### Maximum zone-centre phonon frequency without LO shift, shear modulus and Poisson's ratio for a set of crystals that contain silicon

The table lists the maximum zone-centre phonon frequency without LO shift, shear modulus and Poisson's ratio of 13 crystals that contain silicon, calculated with PET-OMat-S in UPET.

| crystal | structure | max. phonon at Γ, no LO shift (cm⁻¹) | shear modulus (GPa) | Poisson's ratio |
|---|---|---|---|---|
| NiPt3Si4 | Pm | 425.8 | 64.30 | 0.3331 |
| Co3Ni5Si2Ge2 | P3m1 | 362.5 | 51.09 | 0.3804 |
| PdPtSi4 | R-3m | 323.4 | 30.13 | 0.3988 |
| ScTiSi | P4/nmm | 312.7 | 49.91 | 0.2804 |
| BeFeNiSi | F-43m | 419.7 | 105.77 | 0.2949 |
| TiNi6Si3Ge3 | P-6m2 | 412.1 | 73.65 | 0.2975 |
| CoPtSi4 | P4/mmm | 387.6 | 46.72 | 0.3596 |
| Zr2TiPdSi4 | Pm | 397.1 | 50.54 | 0.3348 |
| HfNbSi | Ima2 | 366.7 | 91.67 | 0.2562 |
| W2MoSi6 | Immm | 447.4 | 159.76 | 0.1979 |
| YOs2ReSi2 | Cmmm | 438.0 | 67.44 | 0.3573 |
| CoPt3Si8 | R-3m | 378.8 | 23.39 | 0.4236 |
| Co2Pt2SiSn3 | Pm | 278.2 | 45.49 | 0.3396 |

On the whole, the maximum zone-centre phonon frequency without LO shift and the shear modulus rise together: where the maximum zone-centre phonon frequency without LO shift is higher, the shear modulus is mostly higher too. Compare CoPt3Si8 with ScTiSi: the maximum zone-centre phonon frequency without LO shift is higher for CoPt3Si8 (378.8 cm⁻¹) than for ScTiSi (312.7 cm⁻¹), while the shear modulus of CoPt3Si8 (23.39 GPa) is lower than that of ScTiSi (49.91 GPa). This is an exception to the tendency. With 447.4 cm⁻¹, the maximum zone-centre phonon frequency without LO shift of W2MoSi6 is the highest in the table. The maximum zone-centre phonon frequency without LO shift of Co2Pt2SiSn3, 278.2 cm⁻¹, is the lowest.